Computed values for crystals that contain selenium: minimum optical phonon frequency, maximum zone-centre phonon frequency without LO shift and effective electron mass

The following data cover 13 crystals that contain selenium. Their minimum optical phonon frequency, maximum zone-centre phonon frequency without LO shift and effective electron mass were calculated with PBEsol, using VASP 6.6.1.

| crystal | structure | min. optical phonon at Γ (cm⁻¹) | max. phonon at Γ, no LO shift (cm⁻¹) | electron mass (mₑ) |
|---|---|---|---|---|
| Mg3Be2Se4S | I-4m2 | 42.17 | 521.85 | 0.26 |
| CaBeSeS | P3m1 | 52.15 | 511.82 | 0.29 |
| ZrSiSe4 | I4_1/amd | -43.18 | 459.47 | 0.23 |
| RbYSeO | Pmm2 | 40.77 | 414.55 | 0.38 |
| Mg6SeS5 | P3m1 | 37.37 | 404.78 | 0.24 |
| Mg3TeSeS | Imm2 | 54.20 | 328.25 | 0.21 |
| ZnCd3Se2S2 | P3m1 | 29.86 | 313.90 | 0.09 |
| Ba3SeO2 | I4/mmm | -124.83 | 292.08 | 0.38 |
| Cd4TeSeS2 | Pm | 23.77 | 267.64 | 0.07 |
| Na2ZnSe2 | Ibam | 74.84 | 234.26 | 0.18 |
| NaBiSeS | R3m | 83.00 | 222.67 | 0.19 |
| K4SrSe2I2 | P4/mmm | -63.18 | 207.24 | 0.34 |
| KLaSe2 | R-3m | 93.18 | 169.20 | 0.61 |

The effective electron mass ranges from 0.07 mₑ for Cd4TeSeS2 to 0.61 mₑ for KLaSe2. Within this set of crystals, the effective electron mass cannot be read off from the minimum optical phonon frequency. The 7 crystals that contain sulfur have a mean effective electron mass of 0.19 mₑ, against 0.35 mₑ for the rest. Imaginary phonon frequencies are recorded in the table as negative numbers. Any such value means that the structure is not stable in this form.